This table holds band gap, mean nearest-neighbour distance and work function of 10 films with (100) faces that contain oxygen, each computed with PBEsol using Quantum ESPRESSO 7.5.

| crystal | crystal structure | film | band gap (eV) | mean nearest-neighbour distance (Å) | work function (eV) |
|---|---|---|---|---|---|
| NbVO4(100) | I-4m2 | 5.8 Å | 0.00 | 1.8824 | 3.981 |
| HfSiO(100) | P4/nmm | 8.2 Å | 0.00 | 2.2222 | 4.335 |
| Ti2O3(100) | Pnma | 7.8 Å | 0.00 | 1.9790 | 4.514 |
| RuO2(100) | rutile | 4.5 Å | 0.00 | 1.8875 | 5.411 |
| WMoO4(100) | Cmmm | 13.9 Å | 0.00 | 1.9416 | 5.481 |
| TiRuO4(100) | Cmmm | 9.7 Å | 0.00 | 1.9011 | 5.797 |
| IrO2(100) | rutile | 4.5 Å | 0.00 | 1.9440 | 6.000 |
| VRuO4(100) | Cmmm | 9.8 Å | 0.00 | 1.8784 | 5.265 |
| HfVO4(100) | P-42_1m | 7.0 Å | 0.00 | 1.8713 | 4.760 |
| RuWO4(100) | Cmmm | 6.8 Å | 0.00 | 1.8927 | 5.654 |

- Of all entries, HfSiO(100) has the largest mean nearest-neighbour distance at 2.2222 Å, while HfVO4(100) has the smallest at 1.8713 Å.
- No clear link between the mean nearest-neighbour distance and the work function is visible here.
- NbVO4(100) and RuWO4(100) have nearly the same mean nearest-neighbour distance (1.8824 Å and 1.8927 Å), but their work function differs clearly: 3.981 eV against 5.654 eV.